For 10 crystals that contain nickel, the table gives the densities as obtained from r2SCAN calculations carried out with VASP 6.6.1. Unlike the other columns, the mean atomic mass needs no calculation. It is fixed by the formula alone.

```
crystal       structure  mean atomic mass (u)  density (g/cm³)
FeNiSi4          P4/mmm                 37.81            4.929
Ni2PtRu2Si10        R3m                 53.03            6.143
Ni3Pd3Si2Ge         P-6                 69.35            9.010
Ni3Cu3Si2          Pmm2                 52.86            8.001
CoNi3          P6_3/mmc                 58.75            9.212
Hf3Ni2Si3          Cmcm                 92.14           10.188
LaNi2Sn2         I4/mmm                 98.74            7.882
ZrNiGe             Pnma                 74.18            7.928
Al3Ni5             Cmmm                 46.80            6.855
Ca2Ni2O5         P4/mmm                 30.84            4.613
```

The highest density in the table belongs to Hf3Ni2Si3 (10.188 g/cm³), the lowest to Ca2Ni2O5 (4.613 g/cm³). The mean atomic mass and the density go roughly hand in hand: a higher mean atomic mass usually comes with a higher density. The trend does not hold for LaNi2Sn2 and CoNi3. With 98.74 u, LaNi2Sn2 has the higher mean atomic mass (against 58.75 u for CoNi3), but its density is lower: 7.882 g/cm³ against 9.212 g/cm³. For LaNi2Sn2 the mean atomic mass is the larger, yet its density is the lower. This follows from the room its atoms occupy, with a volume per atom of 20.8 Å³ compared with 10.6 Å³ for CoNi3. Dividing mass by volume, the larger volume outweighs the larger mass.